The data set covers 7 tellurium vacancies in crystals that contain selenium. For each of them it gives the outward shift of the neighbours and maximum gap near the Fermi level, calculated with rVV10 using the unnamed code.

| crystal | crystal structure | defect | mean outward shift of neighbours (Å) | max. gap near the Fermi level (eV) |
|---|---|---|---|---|
| GeSb2Te2Se2 | R3m | Te vacancy (3-fold site), cell of 27 atoms | -0.10 | 0.20 |
| WTeSe | Cm | Te vacancy (site 2 of 4), cell of 23 atoms | -0.13 | 0.26 |
| W2Mo2Te5Se2S | Cm | Te vacancy (site 5 of 5), cell of 23 atoms | -0.13 | 0.30 |
| W2TeSe3 | P-3m1 | Te vacancy, cell of 35 atoms | -0.16 | 0.33 |
| W4Te7Se | P3m1 | Te vacancy (site 6 of 7), cell of 35 atoms | -0.26 | 0.37 |
| Ge4Te2SeS | Pm | Te vacancy (site 1 of 2), cell of 31 atoms | -0.56 | 0.41 |
| Ge4TeSe2S | Pm | Te vacancy, cell of 31 atoms | -0.55 | 0.45 |

The largest outward shift of the neighbours in the table belongs to the Te vacancy in GeSb2Te2Se2, at -0.10 Å, and the smallest to the Te vacancy in Ge4Te2SeS, at -0.56 Å. Across the table, a smaller outward shift of the neighbours is mostly found in crystals whose maximum gap near the Fermi level is larger. For the Te vacancy in Ge4TeSe2S and the Te vacancy in Ge4Te2SeS the tendency is reversed: maximum gap near the Fermi level 0.45 eV against 0.41 eV, outward shift of the neighbours -0.55 Å against -0.56 Å, so the Te vacancy in Ge4TeSe2S has the larger maximum gap near the Fermi level but the larger outward shift of the neighbours. Of the entries, 3 contain sulfur. Their mean outward shift of the neighbours is -0.41 Å, while the remaining crystals average -0.16 Å.